**Calculated maximum atomic spin moment, distance to the site's neighbours, change in volume per atom and density of states near the Fermi level for point defects in crystals that contain platinum**

This table holds calculated maximum atomic spin moment, distance to the site's neighbours, change in volume per atom and density of states near the Fermi level for 7 point defects in crystals that contain platinum. The method was PBE, run in VASP 6.6.1.

<table>
<tr><th>crystal</th><th>crystal structure</th><th>defect</th><th>max. spin moment of an atom (μB)</th><th>mean distance to neighbours (Å)</th><th>change in volume (%)</th><th>DOS within 0.4 eV of the Fermi level (states/eV per atom)</th></tr>
<tr><td>FeCoNiPt</td><td>Pmmm</td><td>12.5% Au, −1% biaxial strain in the (001) plane</td><td>2.9</td><td>2.620</td><td>0.45</td><td>0.806</td></tr>
<tr><td>TiAlCoPt</td><td>Pmmm</td><td>25% Sc</td><td>0.9</td><td>2.801</td><td>1.86</td><td>0.655</td></tr>
<tr><td>Fe3Ni4Pd2Pt3</td><td>Pmm2</td><td>12.5% Mn</td><td>3.5</td><td>2.690</td><td>0.86</td><td>0.987</td></tr>
<tr><td>TaFeNiPt</td><td>P4mm</td><td>25% Pd</td><td>2.9</td><td>2.778</td><td>-0.11</td><td>0.970</td></tr>
<tr><td>FeNiPt2</td><td>P4/mmm</td><td>25% Cu</td><td>3.1</td><td>2.698</td><td>-0.49</td><td>0.863</td></tr>
<tr><td>Cu2Pt</td><td>P-3m1</td><td>Fe-doped, cell of 27 atoms</td><td>2.8</td><td>2.661</td><td>-1.02</td><td>0.436</td></tr>
<tr><td>Al2Ni3Pt3</td><td>Pmmm</td><td>12.5% Fe, +2.4% biaxial strain in the (001) plane</td><td>3.1</td><td>2.620</td><td>-0.04</td><td>0.752</td></tr>
</table>

Fe3Ni4Pd2Pt3 with 12.5% Mn has the largest maximum atomic spin moment in the table, at 3.5 μB. TiAlCoPt with 25% Sc has the smallest maximum atomic spin moment, at 0.9 μB. Here density of states near the Fermi level and maximum atomic spin moment mostly rise together. A higher density of states near the Fermi level usually comes with a larger maximum atomic spin moment. Compare TaFeNiPt with 25% Pd and Al2Ni3Pt3 with 12.5% Fe. TaFeNiPt with 25% Pd has the higher density of states near the Fermi level, 0.970 states/eV per atom against 0.752 states/eV per atom. But its maximum atomic spin moment, 2.9 μB, is smaller than the 3.1 μB of Al2Ni3Pt3 with 12.5% Fe.